**Table of formation energy, lattice parameter a and heat capacity at 300 K for crystals with the rock-salt structure**

We calculated the formation energy, lattice parameter a and heat capacity at 300 K of 13 crystals with the rock-salt structure with PET-OMAD-S. The runs were done in UPET. The table shows the results.

```
crystal  formation energy (eV/atom)  a (Å)  isobaric heat capacity at 300 K (J/(K·mol of atoms))
BaTe                         −1.755   6.94                                                 25.29
CsCl                         −2.010   6.89                                                 26.49
BaS                          −2.111   6.35                                                 24.46
LaP                          −1.409   5.99                                                 24.82
MgTe                         −0.831   5.90                                                 24.48
ScSb                         −0.993   5.80                                                 24.22
MgSe                         −1.265   5.45                                                 24.38
ScAs                         −1.419   5.41                                                 23.61
MgS                          −1.498   5.18                                                 23.35
ZrC                          −0.936   4.67                                                 19.12
InN                           0.147   4.65                                                 21.86
TiC                          −0.928   4.29                                                 17.49
GaN                          −0.181   4.22                                                 20.48
```

The formation energy and the lattice parameter a tend to move in opposite directions. A higher formation energy mostly goes with a smaller lattice parameter a. Compare MgTe and MgS. MgTe has a higher formation energy, −0.831 eV/atom against −1.498 eV/atom. Yet its lattice parameter a is larger, 5.90 Å against 5.18 Å. The formation energy ranges from −2.111 eV/atom for BaS to 0.147 eV/atom for InN.